# Calculated formation energy, maximum zone-centre phonon frequency without LO shift and density of crystals that contain antimony

The following table summarizes the formation energy, maximum zone-centre phonon frequency without LO shift and density of 6 crystals that contain antimony, as calculated with the unnamed code at the HSE06 level.

| crystal | structure | formation energy (eV/atom) | max. phonon at Γ, no LO shift (cm⁻¹) | density (g/cm³) |
|---|---|---|---|---|
| LiLuRhSb | F-43m | -1.0192 | 348.4 | 9.7 |
| LiYRhSb | F-43m | -1.0519 | 342.2 | 7.4 |
| LiScRhSb | F-43m | -1.0702 | 379.9 | 7.1 |
| AlSb | Cmcm | -0.0245 | 246.1 | 5.3 |
| AlGaInSb3 | Cm | -0.2477 | 313.4 | 5.2 |
| Al2SbAs | P4/mmm | -0.0600 | 256.3 | 5.0 |

In most cases, the density is higher where the maximum zone-centre phonon frequency without LO shift is higher. This tendency does not hold for LiScRhSb and LiLuRhSb. Although LiScRhSb has the higher maximum zone-centre phonon frequency without LO shift of the two (379.9 cm⁻¹ against 348.4 cm⁻¹), its density, 7.1 g/cm³, is lower than that of LiLuRhSb, 9.7 g/cm³. The 3 crystals that contain lithium have a mean density of 8.1 g/cm³, compared with 5.2 g/cm³ for the others.